### Calculated Young's modulus, elastic constant C13 and elastic constant C11 for crystals of space group I4/mmm

The table lists Young's modulus, elastic constant C13 and elastic constant C11 for 14 crystals of space group I4/mmm. All values were calculated at the PET-OMat-S level with UPET.

| crystal | Young's modulus (GPa) | C13 (GPa) | C11 (GPa) |
|---|---|---|---|
| Bi2TeO2 | 57.7 | 19.91 | 130.24 |
| Zn5Te4S | 25.4 | 20.01 | 67.29 |
| Sr2MnS4 | 55.1 | 38.29 | 83.98 |
| Be12Pt | 145.7 | 43.37 | 298.47 |
| Ba2Cu3As2O2 | 95.0 | 45.56 | 126.50 |
| TaBe12 | 316.4 | 56.57 | 367.34 |
| HfAgGe | 141.1 | 62.64 | 180.29 |
| Hf2Pd | 116.6 | 117.82 | 192.63 |
| Ti5C2N3 | 436.7 | 120.63 | 483.67 |
| ZrMo2CN2 | 270.7 | 123.50 | 368.17 |
| Co2NiAg | 138.7 | 126.99 | 195.88 |
| Co4RuSi10 | 175.7 | 140.28 | 244.82 |
| Al2CoNi | 178.2 | 149.21 | 287.78 |
| Ta2VC3 | 464.4 | 152.45 | 563.21 |

In this table, Young's modulus and elastic constant C11 tend to rise together. Ba2Cu3As2O2 breaks the pattern when set beside Bi2TeO2. Its Young's modulus is higher (95.0 GPa against 57.7 GPa). Its elastic constant C11, however, is lower (126.50 GPa against 130.24 GPa).

Averaged over the 3 crystals that contain carbon, the Young's modulus is 390.6 GPa. For the rest it is 131.4 GPa. The Young's modulus ranges from 25.4 GPa for Zn5Te4S to 464.4 GPa for Ta2VC3.